Shear modulus, longitudinal speed of sound and mean nearest-neighbour distance of crystals of space group Fd-3m

The table lists 10 crystals of space group Fd-3m. For each crystal it gives the shear modulus, longitudinal speed of sound and mean nearest-neighbour distance. All values were calculated with PBEsol in the unnamed plane-wave code.

```
crystal,shear modulus (GPa),longitudinal speed of sound (km/s),mean nearest-neighbour distance (Å)
Co3O4,82.3,7.405,1.8982
LiAl,35.0,7.345,2.7365
ScInN2,109.8,7.219,2.2610
La2Mn2O7,89.8,7.013,2.0143
Lu2Mn2O7,117.8,6.776,1.9536
Hf2Sb2O7,77.0,5.731,2.1269
Sr2NF,38.0,4.897,2.5982
LiGa,31.8,4.545,2.6639
LiZn,30.2,4.518,2.6238
LiInTe2,21.0,3.274,2.9666
```

The longitudinal speed of sound mostly grows with the shear modulus. A few crystals may break this pattern. Lu2Mn2O7 and Co3O4 go against this tendency. Lu2Mn2O7 has the higher shear modulus, 117.8 GPa against 82.3 GPa. Yet its longitudinal speed of sound is lower, 6.776 km/s against 7.405 km/s.

Of all crystals here, Co3O4 has the highest longitudinal speed of sound. Its value is 7.405 km/s. The lowest longitudinal speed of sound is that of LiInTe2, at 3.274 km/s. The 4 crystals that contain lithium have a mean longitudinal speed of sound of 4.920 km/s. The remaining crystals average 6.507 km/s.